### Mean nearest-neighbour distance and surface energy of films with (11-20) faces that contain nickel

Calculated with MACE-MPA-0 in MACE: mean nearest-neighbour distance and surface energy of 12 films with (11-20) faces that contain nickel.

| crystal | crystal structure | film | mean nearest-neighbour distance (Å) | surface energy (J/m²) |
|---|---|---|---|---|
| Ni2MoSi3(11-20) | R3m | 7.5 Å | 2.28 | 1.678 |
| TiNiSi4(11-20) | R-3m | 7.3 Å | 2.35 | 1.516 |
| Ni2Ge(11-20) | P6_3/mmc | 7.9 Å | 2.39 | 1.320 |
| AlCoNi(11-20) | P3m1 | 6.5 Å | 2.39 | 1.830 |
| CoNiCu(11-20) | P3m1 | 4.9 Å | 2.41 | 2.117 |
| Al2Ni(11-20) | P-3m1 | 11.1 Å | 2.42 | 1.275 |
| NiPd(11-20) | R-3m | 6.6 Å | 2.52 | 1.690 |
| Al4NiCu2(11-20) | R3m | 4.1 Å | 2.53 | 1.188 |
| InNiCu(11-20) | P3m1 | 10.6 Å | 2.58 | 1.001 |
| Al6Ni(11-20) | R-3m | 7.0 Å | 2.62 | 1.067 |
| NiPdBi2(11-20) | P-3m1 | 6.3 Å | 2.68 | 0.707 |
| In2NiCu2Au(11-20) | P3m1 | 6.6 Å | 2.68 | 0.772 |

As a rule, where the mean nearest-neighbour distance is larger, the surface energy is lower. CoNiCu(11-20) and Ni2MoSi3(11-20) go against this. CoNiCu(11-20) has the larger mean nearest-neighbour distance (2.41 Å against 2.28 Å), yet its surface energy is higher: 2.117 J/m² against 1.678 J/m². Likewise, NiPd(11-20) does not follow the rule when set against Ni2Ge(11-20). Its mean nearest-neighbour distance is larger (2.52 Å against 2.39 Å), but its surface energy is higher (1.690 J/m² against 1.320 J/m²). Similar mean nearest-neighbour distance does not mean similar surface energy. For CoNiCu(11-20) and Al2Ni(11-20), the mean nearest-neighbour distance is 2.41 Å and 2.42 Å, the surface energy 2.117 J/m² and 1.275 J/m².